This report covers 10 crystals that contain hafnium. Their formation energy and mean nearest-neighbour distance were obtained from r2SCAN calculations carried out in VASP and are given in the following table.

```
crystal              formation energy (eV/atom)  mean nearest-neighbour distance (Å)
HfTi3 (P6_3/mmc)                         0.0163                               2.9180
ScHfVW2Mo (Cm)                          −0.0315                               2.7920
MgHfInC (P-6m2)                         −0.4246                               2.4707
HfNi4As2 (P4_2/mnm)                     −0.5234                               2.3910
ZrHfTiAlN (Pmma)                        −1.0879                               2.3196
ZrHfAlN3 (P3m1)                         −1.6977                               2.1457
Hf4Ti2CN5 (P-3m1)                       −1.7138                               2.2102
BaHfS3 (P3m1)                           −1.8002                               2.6685
Hf3GeO8 (Pm-3m)                         −3.0920                               2.1308
ZrHf2GeO8 (C2/m)                        −3.2952                               1.9740
```

On the whole, mean nearest-neighbour distance and formation energy move in the same direction across the table, although individual crystals depart from this. One departure from the trend concerns BaHfS3 and ZrHfTiAlN. With a mean nearest-neighbour distance of 2.6685 Å, BaHfS3 lies above ZrHfTiAlN at 2.3196 Å, but its formation energy, −1.8002 eV/atom, is lower than that of ZrHfTiAlN, −1.0879 eV/atom.